## Mean nearest-neighbour distance, energy above the bulk and effective hole mass for a set of sheets that contain sulfur

Below you will find 8 sheets that contain sulfur with their mean nearest-neighbour distance, energy above the bulk and effective hole mass, all of them computed with PBE+D3(BJ) in VASP 6.6.1.

```
crystal,form,mean nearest-neighbour distance (Å),energy above the bulk (J/m²),hole mass (mₑ)
W2MoS6,2 layers,2.404,0.6,1.06
In3Se2S,2 layers,2.599,0.3,6.49
Sn3SeS5,2 layers,2.595,0.3,0.44
Sn5Se3S7,single layer,2.606,0.3,0.39
Sn4SeS7,2 layers,2.591,0.3,0.43
Hf3Se2S4,single layer,2.561,0.4,0.22
Hf2TiSnS8,2 layers,2.491,0.4,0.40
WS2,2 layers,2.409,0.6,0.88
```

The smallest mean nearest-neighbour distance belongs to W2MoS6, at 2.404 Å. The largest belongs to Sn5Se3S7, at 2.606 Å. The mean nearest-neighbour distance and the energy above the bulk mostly move in opposite directions here: when the mean nearest-neighbour distance is larger, the energy above the bulk tends to be lower.